The following table gives the minimum direct gap, volume per atom and effective electron mass for 13 crystals of space group P3m1. The values are results of r2SCAN+D3(BJ) calculations run in VASP.

| crystal | minimum direct gap (eV) | volume per atom (Å³) | electron mass (mₑ) |
|---|---|---|---|
| ZrHf2SeS5 | 1.39 | 22.817 | 0.71 |
| HfPtS4 | 1.74 | 20.850 | 0.59 |
| Hf2Se3S | 1.61 | 24.349 | 0.51 |
| BeCd5Se3S3 | 1.26 | 24.887 | 0.15 |
| Al8Te4Se3S | 1.66 | 27.499 | 0.58 |
| AlSnPS | 1.33 | 24.251 | 0.49 |
| Ga7InTe3Se5 | 0.62 | 27.238 | 0.13 |
| ZnCd5Se3S3 | 1.19 | 25.718 | 0.13 |
| GePbP2 | 0.64 | 27.162 | 0.32 |
| In4TeSeS2 | 0.61 | 29.384 | 0.13 |
| Pt4SeS7 | 0.95 | 18.845 | 0.29 |
| SiSeS | 1.81 | 19.729 | 0.35 |
| ZnSiN2 | 1.23 | 10.362 | 0.27 |

Separating out the 3 crystals that contain hafnium gives a mean effective electron mass of 0.60 mₑ for this subset and 0.28 mₑ for the others. The data suggest that minimum direct gap and effective electron mass are linked, in the sense that a larger effective electron mass is mostly found together with a larger minimum direct gap. Against this tendency, SiSeS has a larger minimum direct gap than ZrHf2SeS5 (1.81 eV and 1.39 eV) but a smaller effective electron mass (0.35 mₑ and 0.71 mₑ). Another case of this kind concerns BeCd5Se3S3 and GePbP2. The minimum direct gap of BeCd5Se3S3, at 1.26 eV, is larger than the 0.64 eV found for GePbP2. Nevertheless, its effective electron mass is smaller, with 0.15 mₑ compared with 0.32 mₑ.